We calculated the density and volume per atom of 10 crystals of space group P-43m with rSCAN. The calculations used GPAW. The table gives the results. Unlike the other columns, the mean atomic mass needs no calculation. The formula gives it.

```
crystal     density (g/cm³)  volume per atom (Å³)  mean atomic mass (u)
Ge3C5                 5.665                10.184                    35
Si4Ge3C               3.927                18.090                    43
Zn4SeS3               4.491                20.183                    55
Al3GaP4               2.780                20.498                    34
AlGa3P4               3.641                20.528                    45
Zn4Se3S               5.067                21.732                    66
Al4As3P               3.392                22.255                    45
NbCu3Te4              6.228                26.460                    99
NaLiZn3Te4            4.918                27.631                    82
Na2Zn3Te4             4.622                30.040                    84
```

Mean atomic mass and volume per atom mostly rise together. A higher mean atomic mass usually comes with a larger volume per atom. Si4Ge3C and Al3GaP4 go against this trend. The mean atomic mass of Si4Ge3C is higher (43 u against 34 u). Yet its volume per atom is smaller: 18.090 Å³ against 20.498 Å³. For the 3 crystals that contain tellurium, the volume per atom averages 28.044 Å³. The remaining crystals average 19.067 Å³. The volume per atom is largest for Na2Zn3Te4, at 30.040 Å³, and smallest for Ge3C5, at 10.184 Å³.